Calculated defect formation energy and maximum shift of a host atom for point defects in crystals that contain gallium

The table lists defect formation energy and maximum shift of a host atom for 10 point defects in crystals that contain gallium, calculated with PBEsol in Quantum ESPRESSO 7.5.

| crystal | crystal structure | defect | defect formation energy (eV) | max. shift of a host atom (Å) |
|---|---|---|---|---|
| LiGaPd2 | Heusler | Ga vacancy, cell of 31 atoms | 2.431 | 0.03 |
| GaInCu2O4 | P-3m1 | O vacancy (next to 1 Cu and 3 Ga), cell of 31 atoms | 4.319 | 0.44 |
| GaIn3As3P | Pmm2 | P-on-In antisite (next to 4 As), cell of 32 atoms | 1.914 | 0.19 |
| GaBP2 | P3m1 | B-on-Ga antisite, cell of 36 atoms | −0.382 | 0.27 |
| Al2GaIn3As6 | P3m1 | Ga-on-As antisite (site 2 of 6), cell of 36 atoms | 1.889 | 0.19 |
| TiGa | P4/mmm | O interstitial, cell of 33 atoms | −2.802 | 0.23 |
| AlGaIn2O6 | R3 | In-on-Al antisite, cell of 40 atoms | 3.749 | 0.22 |
| Ga2In2AsP3 | R3m | Ga vacancy (next to 4 P), cell of 31 atoms | 3.697 | 0.52 |
| GaIn6As7 | Cm | Ga interstitial, cell of 29 atoms | 1.786 | 0.11 |
| AlGa2P3 | P3m1 | Cu interstitial, cell of 25 atoms | 1.808 | 0.09 |

- The defect formation energy is highest for the O vacancy in GaInCu2O4 (4.319 eV) and lowest for the O interstitial in TiGa (−2.802 eV).
- Here the defect formation energy says little about the maximum shift of a host atom.
- Averaged over the 6 crystals that contain indium, the defect formation energy is 2.892 eV. Over the others it is 0.264 eV.